Crystals with the cubic perovskite structure: calculated lattice parameter a and maximum zone-centre phonon frequency without LO shift

The values in this table were calculated, not taken from elsewhere: lattice parameter a and maximum zone-centre phonon frequency without LO shift for 19 crystals with the cubic perovskite structure, from PBEsol runs in Quantum ESPRESSO. I took the mean atomic mass directly from the formula, as it did not come out of the calculations.

```
crystal	a (Å)	mean atomic mass (u)	max. phonon at Γ, no LO shift (cm⁻¹)
CsCaCl3	5.35	56	266.83
KGeI3	5.84	98	40.04
SiPbO3	3.70	57	555.20
BaNaF3	4.21	43	493.94
NaMgF3	3.91	21	539.36
SrTaO3	4.02	63	647.01
NaZnF3	3.99	29	470.82
MoPbO3	3.97	70	583.54
CaTiO3	3.84	27	587.16
SrTiO3	3.89	37	534.52
KBiO3	4.23	59	555.95
LiWO3	3.87	48	710.97
ZrCdO3	4.09	50	618.56
BaCuF3	4.20	52	368.11
CaZrO3	4.10	36	609.43
KZnF3	4.05	32	423.02
CsCdCl3	5.21	70	234.45
RbCaF3	4.43	37	402.09
YAlO3	3.68	33	794.51
```

The lowest maximum zone-centre phonon frequency without LO shift belonged to KGeI3 (40.04 cm⁻¹) and the highest maximum zone-centre phonon frequency without LO shift to YAlO3 (794.51 cm⁻¹). There was a general tendency for a higher maximum zone-centre phonon frequency without LO shift to go with a smaller lattice parameter a. This did not hold for SrTaO3 compared with SiPbO3. With a higher maximum zone-centre phonon frequency without LO shift of 647.01 cm⁻¹ against 555.20 cm⁻¹, SrTaO3 still had a larger lattice parameter a, 4.02 Å against 3.70 Å. Taking only the 10 crystals that contain oxygen, I got a mean maximum zone-centre phonon frequency without LO shift of 619.68 cm⁻¹. The others gave a mean of 359.85 cm⁻¹.